Below you will find 14 point defects in crystals that contain tin with their density of states near the Fermi level and change in volume per atom, all of them computed with PBE in SIESTA.

\begin{tabular}{lrrrr}
\hline
crystal & crystal structure & defect & DOS within 0.4 eV of the Fermi level (states/eV per atom) & change in volume (\%) \\
\hline
SnGeSiC & P3m1 & 11.1\% N & 0.122 & 0.5 \\
Si6SnC & R3m & Sb-doped, cell of 32 atoms & 0.125 & 5.2 \\
SiGe2Sn & Pm & 8.33\% As & 0.137 & 0.9 \\
SiSn & I-4m2 & 16.7\% B & 0.215 & -6.9 \\
LaAuSn & P6\_3mc & 16.7\% Li, +1.2\% biaxial strain in the (0001) plane & 0.239 & 0.0 \\
Ag3Sn & Pmmn & 25\% In & 0.272 & -0.6 \\
Cu3Ag3Sn2 & Pmm2 & 16.7\% Au & 0.273 & 0.1 \\
Au5Sn & R32 & In-doped, cell of 24 atoms & 0.303 & -0.3 \\
LaCu2Sn2 & P4/nmm & 25\% Sb & 0.314 & -0.1 \\
CuAuSn2 & P3m1 & 5.56\% In & 0.336 & -0.3 \\
Cu3PtSn4 & P2/m & 8.33\% Zn & 0.375 & 0.8 \\
CuAu5Sn6 & P-3m1 & 20\% Pd & 0.383 & -2.4 \\
Ni3Sn2S2 & R-3m & 25\% P & 0.566 & -1.2 \\
Ni3Cu3Sn2 & P-6m2 & 16.7\% Ag & 0.590 & 2.9 \\
\hline
\end{tabular}

The change in volume per atom ranges from −6.9 % for SiSn with 16.7% B to 5.2 % for Sb-doped Si6SnC. Knowing the density of states near the Fermi level of one of these crystals doesn't tell you much about its change in volume per atom.